## Density of states near the Fermi level and defect formation energy for a set of point defects in crystals that contain tellurium

Listed below are the calculated density of states near the Fermi level and defect formation energy of 9 point defects in crystals that contain tellurium. The calculations were done with PBE in VASP.

| crystal | crystal structure | defect | DOS within 0.4 eV of the Fermi level (states/eV per atom) | defect formation energy (eV) |
|---|---|---|---|---|
| Zr6MnTe2 | P-62m | Mn-on-Zr antisite (13-fold site), cell of 27 atoms | 0.87 | 1.46 |
| Ti4TeS3 | P-6m2 | S vacancy (site 1 of 2), cell of 31 atoms | 0.79 | 4.15 |
| NiTe2 | CdI2 type | Te-on-Ni antisite, cell of 27 atoms | 0.54 | 2.40 |
| ZrSnTe4 | – | Te vacancy (next to 2 Sn and 1 Zr), sheet, cell of 35 atoms | 0.40 | 0.31 |
| Hf6Ta2TeSe14S | – | Hf vacancy (site 4 of 4), sheet, cell of 23 atoms | 0.29 | 5.04 |
| CaGa2GeTe | P6_3mc | Ga-on-Te antisite, cell of 30 atoms | 0.25 | 1.58 |
| CdPbTe2 | R-3m | Pb-on-Te antisite, cell of 28 atoms | 0.24 | 1.58 |
| CdSnTeSe | R3m | Sn-on-Se antisite, cell of 28 atoms | 0.23 | 1.32 |
| Bi2TeO2 | I4/mmm | Te interstitial, cell of 26 atoms | 0.06 | 3.24 |

Of all entries, the Mn-on-Zr antisite in Zr6MnTe2 shows the highest density of states near the Fermi level, at 0.87 states/eV per atom, while the Te interstitial in Bi2TeO2 shows the lowest density of states near the Fermi level, at 0.06 states/eV per atom. We find no clear connection between the density of states near the Fermi level and the defect formation energy for these crystals.

All defects are treated as neutral. Their energies are given for atoms exchanged with the pure elements.